# Band gap and net spin moment per atom calculated for crystals that contain zirconium

The table summarizes the band gap and net spin moment per atom computed for 6 crystals that contain zirconium, using the HSEsol method as implemented in VASP. Structural relaxation was performed separately, using PBE, before the properties were computed. The mean atomic mass is not a calculated result but follows directly from the chemical formula.

```
crystal    structure  mean atomic mass (u)  band gap (eV)  net moment per atom (μB)
ZrFe2PbO6         R3                 50.61          2.733                      0.00
SrZrFe2O6        R32                 38.65          3.614                      0.00
ZrCrAgTe4       P2/m                108.78          0.000                      0.42
ZrCrAgS4        P2/m                 54.19          1.110                      0.43
ZrCrAgSe4       P2/m                 81.00          0.592                      0.43
ZrHfCr2N4       Cmmm                 53.72          0.000                      0.81
```

A broad inverse correlation between band gap and net spin moment per atom is observed, with a larger band gap mostly going together with a smaller net spin moment per atom. One counterexample is found in ZrCrAgS4, whose band gap is larger than that of ZrCrAgTe4 (1.110 eV against 0.000 eV) while its net spin moment per atom is larger (0.43 μB against 0.42 μB).